The table lists the mean nearest-neighbour distance, shear modulus and transverse speed of sound of 12 crystals that contain indium, calculated with SevenNet-l3i5 in SevenNet 0.13.0. The mean atomic mass column follows directly from each formula and was not calculated.

| crystal | mean nearest-neighbour distance (Å) | mean atomic mass (u) | shear modulus (GPa) | transverse speed of sound (km/s) |
|---|---|---|---|---|
| TaNb2In (P2/c) | 2.7864 | 120.4 | 36.8 | 1.9 |
| In2BiSe4 (P4/nnc) | 2.6881 | 107.8 | 9.8 | 1.3 |
| Y4In3Cu (Im-3m) | 3.2224 | 95.5 | 16.9 | 1.7 |
| GaInCdSe4 (I-4) | 2.5181 | 87.5 | 15.5 | 1.7 |
| In2CO (P3m1) | 2.1939 | 64.4 | 37.1 | 2.4 |
| Ba2NbInO6 (P4/mmm) | 2.2152 | 57.8 | 73.2 | 3.4 |
| NaInSnO4 (Pmc2_1) | 2.1380 | 45.8 | 48.0 | 2.9 |
| Li3Mg2In2Ni (P-4m2) | 2.7826 | 44.7 | 16.9 | 2.0 |
| Al5In (C2/m) | 2.8472 | 41.6 | 6.8 | 1.3 |
| AlInCu2O4 (P2/m) | 1.9060 | 41.6 | 52.7 | 3.0 |
| Al2Ga3InN6 (P31m) | 1.9483 | 38.5 | 89.3 | 4.1 |
| Sc2GaInO6 (R3) | 2.0432 | 37.0 | 68.1 | 3.6 |

The shear modulus and the transverse speed of sound broadly move together: crystals with a higher shear modulus generally have a higher transverse speed of sound. TaNb2In and Li3Mg2In2Ni run against this: TaNb2In has the higher shear modulus (36.8 GPa against 16.9 GPa), yet its transverse speed of sound is lower, 1.9 km/s against 2.0 km/s.